**Calculated Poisson's ratio and mean nearest-neighbour distance for crystals of space group C2 that contain oxygen**

This covers 12 crystals of space group C2 that contain oxygen. The Poisson's ratio and mean nearest-neighbour distance in the table were all obtained from SevenNet-0 calculations in SevenNet.

\begin{tabular}{lrr}
\hline
crystal & Poisson's ratio & mean nearest-neighbour distance (Å) \\
\hline
Ti2GeO6 & 0.140 & 1.78 \\
Si4GeSnO12 & 0.141 & 1.66 \\
AlGa2P3O12 & 0.166 & 1.59 \\
NaLiAl2Si4O12 & 0.249 & 1.71 \\
Al2BBiO6 & 0.303 & 1.64 \\
LuScSi2O7 & 0.308 & 1.74 \\
Y2TaNbO8 & 0.314 & 1.98 \\
Y4TaNb2SbO16 & 0.317 & 1.99 \\
ScInSi2O7 & 0.321 & 1.73 \\
La3YTe4O4 & 0.343 & 2.56 \\
LiTaNbAgO6 & 0.389 & 2.02 \\
V2ZnCdO7 & 0.423 & 1.82 \\
\hline
\end{tabular}

- There is a general tendency for the mean nearest-neighbour distance to be larger where the Poisson's ratio is higher, with some exceptions.
- One exception is Al2BBiO6 compared with Ti2GeO6: the Poisson's ratio of Al2BBiO6 is higher (0.303 against 0.140), but its mean nearest-neighbour distance is smaller, at 1.64 Å against 1.78 Å.
- Of all the crystals listed, V2ZnCdO7 has the highest Poisson's ratio and Ti2GeO6 the lowest Poisson's ratio: 0.423 and 0.140, respectively.